**The work function, net spin moment per atom and surface energy of films with (001) faces**

This table collects calculated work function, net spin moment per atom and surface energy for 8 films with (001) faces. The calculations were carried out in SIESTA 5.4.2 with PBE.

| crystal | crystal structure | film | work function (eV) | net moment per atom (μB) | surface energy (J/m²) |
|---|---|---|---|---|---|
| FeCoNi(001) | P2/m | 12.3 Å | 4.620 | 1.691 | 2.409 |
| Fe2NiPt3(001) | P2/m | 6.6 Å | 4.926 | 1.380 | 2.058 |
| LaMnSi2(001) | Cmcm | 8.1 Å | 3.293 | 0.603 | 1.405 |
| Ni(001) | fcc | 5.3 Å | 4.695 | 0.717 | 2.530 |
| VMnO4(001) | P2_1/c | 9.8 Å | 5.291 | 0.666 | 0.886 |
| FeB(001) | Cmcm | 10.3 Å | 4.796 | 0.758 | 3.154 |
| Fe(001) | bcc | 4.3 Å | 3.351 | 2.861 | 2.684 |
| Zr3VO8(001) | Immm | 10.2 Å | 4.595 | 0.083 | 0.579 |

In most cases a larger net spin moment per atom goes with a higher surface energy. FeCoNi(001) and FeB(001) are a case where the tendency fails, since FeCoNi(001) has the larger net spin moment per atom (1.691 μB compared with 0.758 μB) but a surface energy that is lower (2.409 J/m² compared with 3.154 J/m²).

The mean net spin moment per atom is 1.673 μB for the 4 crystals that contain iron and 0.517 μB for all the others. The net spin moment per atom is largest for Fe(001), at 2.861 μB, and smallest for Zr3VO8(001), at 0.083 μB.